## Calculated band gaps for crystals of three elements

With PBEsol in GPAW with local orbitals, we calculate the band gaps of 11 crystals of three elements and list them below. The structures come from an earlier relaxation with PBE. Unlike the other columns, the mean atomic mass is not a calculated result but follows from the formula. As a rule, PBEsol underestimates band gaps compared with measurement.

| crystal | mean atomic mass (u) | band gap (eV) |
|---|---|---|
| GaAuTe2 (P4/mmm) | 130 | 0.0 |
| GaAuTe2 (Cmmm) | 130 | 0.0 |
| CuAuSn2 (P-3m1) | 124 | 0.0 |
| Si5Ge3Pb4 (P3m1) | 99 | 0.0 |
| WMoC2 (P-3m1) | 76 | 0.0 |
| AlGa2As3 (I-4m2) | 65 | 0.6 |
| Al2SbAs (P3m1) | 63 | 0.2 |
| GaInP2 (R3m) | 62 | 0.5 |
| HfTiO4 (P2_1/m) | 48 | 3.0 |
| VGaO4 (Pmc2_1) | 31 | 1.2 |
| ZnBeO2 (P3m1) | 27 | 2.0 |

The mean band gap comes to 2.1 eV for the 3 crystals that contain oxygen, against 0.2 eV for the rest. The band gap and the mean atomic mass mostly move in opposite directions in this table. Compare AlGa2As3 and Al2SbAs. The band gap of AlGa2As3 is larger, 0.6 eV against 0.2 eV, but its mean atomic mass is higher: 65 u against 63 u.